The data set covers 8 crystals with the chalcopyrite structure. Their lattice parameters a are computed values, from PBEsol calculations run in the unnamed code. The column giving mean atomic mass is obtained from each formula and is not an outcome of the calculations.

| crystal | mean atomic mass (u) | a (Å) |
|---|---|---|
| CuInS2 | 60.6 | 5.483 |
| GaCuSe2 | 72.8 | 5.570 |
| CdSiP2 | 50.6 | 5.644 |
| ZnSnAs2 | 83.5 | 5.839 |
| GaAgSe2 | 83.9 | 5.917 |
| CdGeAs2 | 83.7 | 5.942 |
| LiInTe2 | 94.2 | 6.416 |
| AgInTe2 | 119.5 | 6.431 |

The values of lattice parameter a span from 5.483 Å (CuInS2) up to 6.431 Å (AgInTe2). In most cases, the entries with a larger lattice parameter a are also those with a higher mean atomic mass. CdSiP2 and CuInS2 go against this tendency. The lattice parameter a of CdSiP2 is larger (5.644 Å compared with 5.483 Å), but its mean atomic mass, at 50.6 u, is lower than the 60.6 u of CuInS2. The 3 crystals that contain indium have a mean lattice parameter a of 6.110 Å. For the remaining entries the mean is 5.782 Å.